**Computed substitution energy and distance to the site's neighbours for germanium-doped crystals**

For 11 germanium-doped crystals, the table gives the substitution energy and distance to the site's neighbours obtained from PBEsol calculations in VASP.

```
crystal   crystal structure                      defect  substitution energy (eV)  mean distance to neighbours (Å)
Ti3TaSi4               Pmmm  Ge-doped, cell of 32 atoms                     0.279                           2.7883
Nb6As5P                  C2  Ge-doped, cell of 36 atoms                     0.897                           2.6254
SrZn2P2               P-3m1  Ge-doped, cell of 30 atoms                     1.573                           2.4908
ScAl2           cubic Laves  Ge-doped, cell of 24 atoms                    −0.184                           2.6818
YVO4               I4_1/amd  Ge-doped, cell of 36 atoms                     5.101                           1.7561
NiSi                   Pmmn  Ge-doped, cell of 32 atoms                     0.679                           2.4053
WMoSi4               P2_1/m  Ge-doped, cell of 24 atoms                     0.718                           2.6396
NiPdSi                P-62m  Ge-doped, cell of 27 atoms                     0.862                           2.4004
GaAlN2                 P3m1  Ge-doped, cell of 48 atoms                     4.217                           1.9418
Hf2SiAs3              P-4m2  Ge-doped, cell of 24 atoms                     0.200                           2.6660
Li6Tl5Cd               P3m1  Ge-doped, cell of 36 atoms                     0.077                           3.0625
```

Taken over the whole table, a lower substitution energy is mostly found together with a larger distance to the site's neighbours. An exception is Ge-doped Nb6As5P against Ge-doped NiSi: Ge-doped Nb6As5P has the larger distance to the site's neighbours of the two (2.6254 Å against 2.4053 Å), yet its substitution energy of 0.897 eV is higher than that of Ge-doped NiSi (0.679 eV). Among these crystals, Ge-doped YVO4 has the highest substitution energy, at 5.101 eV, while Ge-doped ScAl2 has the lowest, at −0.184 eV. All defects are taken as neutral, with energies referred to atoms exchanged with the pure elements.